This table gives calculated values, not measured ones: the formation energy and lattice parameter a of 12 crystals with the Heusler structure, obtained with r2SCAN in VASP 6.6.1.

\begin{tabular}{lrr}
\hline
crystal & formation energy (eV/atom) & a (Å) \\
\hline
MgCu2Ge & -0.005 & 6.0714 \\
Li2InCu & -0.143 & 6.2390 \\
CuAg2Sn & 0.161 & 6.5397 \\
TiZn2Co & -0.085 & 5.9260 \\
LiAg2Ge & -0.127 & 6.3598 \\
ScNi2Sn & -0.552 & 6.2173 \\
CuRu2Sn & 0.142 & 6.1744 \\
LiAg2Sn & -0.206 & 6.6182 \\
TiTaNb2 & 0.051 & 6.5728 \\
TiFe2Sn & -0.088 & 5.9947 \\
LiGa2Ni & -0.390 & 5.8404 \\
LiAg2Pb & -0.120 & 6.7886 \\
\hline
\end{tabular}

The largest lattice parameter a belongs to LiAg2Pb (6.7886 Å), the smallest to LiGa2Ni (5.8404 Å). In this table, the formation energy and the lattice parameter a show no clear relation. With only one element exchanged down its group, the lattice parameter a grows step by step: LiAg2Ge 6.3598 Å, LiAg2Sn 6.6182 Å, LiAg2Pb 6.7886 Å.